Crystals of two elements: densities of states near the Fermi level

Tabulated are calculated densities of states near the Fermi level (TM, VASP 6.6.1) for 8 crystals of two elements. Structures were relaxed beforehand with r2SCAN. The mean atomic mass requires no calculation beyond the formula.

| crystal | mean atomic mass (u) | DOS within 0.2 eV of the Fermi level (states/eV per atom) |
|---|---|---|
| Mn2Al (I4/mmm) | 46 | 0.94 |
| MoN (P6_3/mmc) | 55 | 0.38 |
| Cu3Ag (Cu3Au type) | 75 | 0.31 |
| WP2 (C2/m) | 82 | 0.29 |
| Zr2Sb (I4/mmm) | 101 | 0.73 |
| Pd8Mo (I4/mmm) | 105 | 0.90 |
| PdTe (NiAs type) | 117 | 0.53 |
| InPt3 (Cu3Au type) | 175 | 0.77 |

Across the table, the density of states near the Fermi level gives little indication of the mean atomic mass. The density of states near the Fermi level ranges from 0.29 states/eV per atom for WP2 to 0.94 states/eV per atom for Mn2Al.